### Density, Debye temperature and Young's modulus for a set of crystals of space group I4/mmm that contain oxygen

The table below lists the density, Debye temperature and Young's modulus of 9 crystals of space group I4/mmm that contain oxygen, calculated with MACE-MPA-0 in MACE.

<table>
<tr><th>crystal</th><th>density (g/cm³)</th><th>elastic Debye temperature (K)</th><th>Young's modulus (GPa)</th></tr>
<tr><td>Ba3Ru2O7</td><td>6.7</td><td>357</td><td>123.4</td></tr>
<tr><td>Ba4BiSb2AsO12</td><td>6.8</td><td>396</td><td>154.7</td></tr>
<tr><td>Ba2Ti2S5O</td><td>4.3</td><td>379</td><td>108.8</td></tr>
<tr><td>Ba4Zr2SnPbO12</td><td>6.7</td><td>440</td><td>186.0</td></tr>
<tr><td>Ti2N2O</td><td>3.2</td><td>477</td><td>106.0</td></tr>
<tr><td>Ba2Hf2S5O</td><td>5.8</td><td>310</td><td>104.8</td></tr>
<tr><td>Rb2K2Br2O</td><td>2.9</td><td>164</td><td>19.3</td></tr>
<tr><td>Ba4ZrHfTi2O12</td><td>6.5</td><td>526</td><td>240.4</td></tr>
<tr><td>SrO2</td><td>4.5</td><td>406</td><td>104.2</td></tr>
</table>

By and large, density increases along with Young's modulus across these crystals. One exception: Ba2Ti2S5O has the higher Young's modulus (108.8 GPa against 104.8 GPa for Ba2Hf2S5O), yet its density (4.3 g/cm³) is lower than that of Ba2Hf2S5O (5.8 g/cm³). Ti2N2O and SrO2 form a further exception. Ti2N2O has the higher Young's modulus (106.0 GPa against 104.2 GPa), yet its density (3.2 g/cm³) is lower than that of SrO2 (4.5 g/cm³). At the top of the density range sits Ba4BiSb2AsO12 with 6.8 g/cm³. At the bottom is Rb2K2Br2O with 2.9 g/cm³.